This section reports calculated mean nearest-neighbour distance and Poisson's ratio for 8 crystals of space group Cmmm. All values come from PET-OMat-S calculations carried out in UPET.

| crystal | mean nearest-neighbour distance (Å) | Poisson's ratio |
|---|---|---|
| Fe9Pt2Ge | 2.5876 | 0.4138 |
| Al3Pt5 | 2.6226 | 0.3219 |
| Al4NiCuIr2 | 2.5511 | 0.3015 |
| CoNi2Pt | 2.5737 | 0.2914 |
| YInN2 | 2.3658 | 0.2651 |
| HfTi2N | 2.1189 | 0.2596 |
| ZrCr3N4 | 2.1012 | 0.2373 |
| Sc2AlInN4 | 2.1829 | 0.2216 |

- At 2.6226 Å, the mean nearest-neighbour distance of Al3Pt5 exceeds that of every other entry, and at 2.1012 Å, the mean nearest-neighbour distance of ZrCr3N4 is below all the rest.
- As a rule, though not without exceptions, the crystals with a larger mean nearest-neighbour distance are also those with a higher Poisson's ratio.
- One departure from the trend involves Al3Pt5 and Fe9Pt2Ge. The mean nearest-neighbour distance is 2.6226 Å for Al3Pt5 and 2.5876 Å for Fe9Pt2Ge, whereas the Poisson's ratio is 0.3219 and 0.4138 respectively, so the Poisson's ratio of Al3Pt5 is lower despite its larger mean nearest-neighbour distance.
- The Poisson's ratios of Fe9Pt2Ge and CoNi2Pt, at 0.4138 and 0.2914, are well apart, even though their mean nearest-neighbour distances are nearly equal at 2.5876 Å and 2.5737 Å.